## Calculated mean nearest-neighbour distance, surface energy and electron affinity for films with (100) faces

The following table gives mean nearest-neighbour distance, surface energy and electron affinity for 10 films with (100) faces, as calculated by VASP at the PBEsol level.

```
crystal,crystal structure,film,mean nearest-neighbour distance (Å),surface energy (J/m²),electron affinity (eV)
BiSbSe3(100),Pnma,5.8 Å,2.69,0.1,4.5
Cd5TeSe2S2(100),I-4m2,4.3 Å,2.53,0.3,3.8
AlGa4As4P(100),I-4m2,4.0 Å,2.37,0.6,3.8
In5AsP2N2(100),I-4m2,5.9 Å,2.31,0.8,4.7
ZnCl2(100),Pna2_1,6.4 Å,2.24,0.1,3.0
HfO2(100),P4_2/nmc,14.2 Å,2.02,1.3,1.9
Ga3AsN2(100),Imm2,6.9 Å,1.98,0.8,4.0
GeSnO4(100),Cmmm,6.5 Å,1.89,1.0,7.0
CaLi2GeO4(100),I-42m,10.3 Å,1.87,1.0,3.5
GaAl3N4(100),Pmn2_1,6.3 Å,1.83,2.3,3.4
```

Across the listed crystals, electron affinity and mean nearest-neighbour distance vary without a clear connection. The largest value of electron affinity belongs to GeSnO4(100) (7.0 eV), the smallest to HfO2(100) (1.9 eV).